Listed here are 7 cobalt-doped crystals with their maximum atomic spin moment and substitution energy, as calculated with PBE in the unnamed plane-wave code.

```
crystal	crystal structure	defect	max. spin moment of an atom (μB)	substitution energy (eV)
NaMnO2	P2/c	Co-doped, cell of 32 atoms	3.052	2.33
InCuO2	R-3m	Co-doped, cell of 28 atoms	2.732	2.26
Au	fcc	Co-doped, cell of 27 atoms	1.992	0.86
CuAsS	Pnma	Co-doped, cell of 24 atoms	1.428	0.43
FeNi4	I4/m	Co-doped, cell of 30 atoms	2.802	0.05
HfFe2	cubic Laves	Co-doped, cell of 24 atoms	1.941	0.01
Ti2MnOs	Heusler	Co-doped, cell of 32 atoms	0.651	-0.55
```

Of the crystals listed, Co-doped NaMnO2 has the highest substitution energy, 2.33 eV, and Co-doped Ti2MnOs the lowest, −0.55 eV. On the whole, the substitution energy is higher where the maximum atomic spin moment is larger. The tendency does not hold for Co-doped FeNi4 and Co-doped Au: with 2.802 μB the maximum atomic spin moment of Co-doped FeNi4 is larger than the 1.992 μB of Co-doped Au, while the substitution energy of Co-doped FeNi4, 0.05 eV, is lower than that of Co-doped Au, 0.86 eV. All defects here are neutral. Their energies refer to atoms exchanged with the pure elements.